Computed Debye temperature, longitudinal speed of sound and minimum optical phonon frequency for a set of crystals of two elements

The table below summarises the Debye temperature, longitudinal speed of sound and minimum optical phonon frequency of 13 crystals of two elements. All values were obtained from EAM calculations performed in LAMMPS.

| crystal | structure | elastic Debye temperature (K) | longitudinal speed of sound (km/s) | min. optical phonon at Γ (cm⁻¹) |
|---|---|---|---|---|
| Al5Cu | Pmmn | 443 | 6.811 | 51.7 |
| Al7Ni | C2/m | 421 | 6.237 | 78.5 |
| WMo6 | Fmmm | 445 | 6.214 | 62.3 |
| W3Mo5 | Cmm2 | 420 | 5.858 | 49.6 |
| Co11Pd3 | P3m1 | 358 | 5.185 | 26.7 |
| Ni3Cu4 | I4/mmm | 389 | 5.182 | 79.9 |
| Co3Pd | Cmmm | 359 | 5.141 | 94.8 |
| Co3Pd | Pmmm | 348 | 5.104 | 113.4 |
| NiPd | P4/mmm | 309 | 4.601 | 167.2 |
| NiPd | P-3m1 | 305 | 4.531 | 65.4 |
| Cu4Ag5 | I4/mmm | 259 | 4.138 | 70.2 |
| TaCu2 | P6/mmm | 287 | 4.088 | -27.8 |
| Cu3Ag2 | R-3m | 251 | 4.051 | 51.2 |

Of the crystals considered, NiPd (P4/mmm) has the highest minimum optical phonon frequency, at 167.2 cm⁻¹, whereas TaCu2 has the lowest, at -27.8 cm⁻¹. Within this set, the Debye temperature shows no evident dependence on the minimum optical phonon frequency. Among the 4 crystals that contain nickel, the mean minimum optical phonon frequency is 97.8 cm⁻¹. The remaining crystals have a mean of 54.7 cm⁻¹. Negative entries in the phonon frequency table denote imaginary frequencies, indicating that the structure is not stable in this form.